Calculated formation energy, density, Poisson's ratio and shear modulus for crystals of four elements

Here you will find 11 crystals of four elements, each with its formation energy, density, Poisson's ratio and shear modulus as calculated in Quantum ESPRESSO 7.5 at the PBE+D3(BJ) level.

```
crystal     structure  formation energy (eV/atom)  density (g/cm³)  Poisson's ratio  shear modulus (GPa)
CaMgH4O4         C2/m                      -1.846             2.36             0.24                 29.7
AlB2PN2            Cm                      -0.508             2.36             0.24                 49.5
AlBPN             R3m                      -0.814             3.02             0.22                120.5
MgZnH4O4         C2/m                      -1.470             3.26             0.23                 38.3
AlGaSeS          P3m1                      -0.707             3.75             0.25                 20.1
Al2Se2BrCl       Pmm2                      -1.080             4.01             0.19                 23.7
InSbI3Cl3          P3                      -0.904             4.37             0.28                  5.9
BiSbI3Cl3          P3                      -0.866             4.71             0.27                  5.7
InBAsN          P-6m2                       0.498             4.90             0.33                 24.8
Sb2Te2ICl        P3m1                      -0.447             5.58             0.26                 14.0
Bi2Te2ICl        P3m1                      -0.570             6.65             0.27                 12.5
```

AlBPN has the highest shear modulus in the table, at 120.5 GPa, and BiSbI3Cl3 the lowest, at 5.7 GPa. In general, where the density is higher, the shear modulus is lower, with some exceptions.

InBAsN and AlGaSeS go against this: InBAsN has a density of 4.90 g/cm³ and AlGaSeS one of 3.75 g/cm³, but the shear modulus is 24.8 GPa for InBAsN and 20.1 GPa for AlGaSeS, so that of InBAsN is higher. Likewise, Sb2Te2ICl does not follow the pattern relative to InSbI3Cl3. Its density is higher (5.58 g/cm³, compared with 4.37 g/cm³ for InSbI3Cl3), and yet its shear modulus of 14.0 GPa is higher than the value of 5.9 GPa for InSbI3Cl3. The 3 crystals that contain boron have a mean shear modulus of 64.9 GPa, the others one of 18.7 GPa.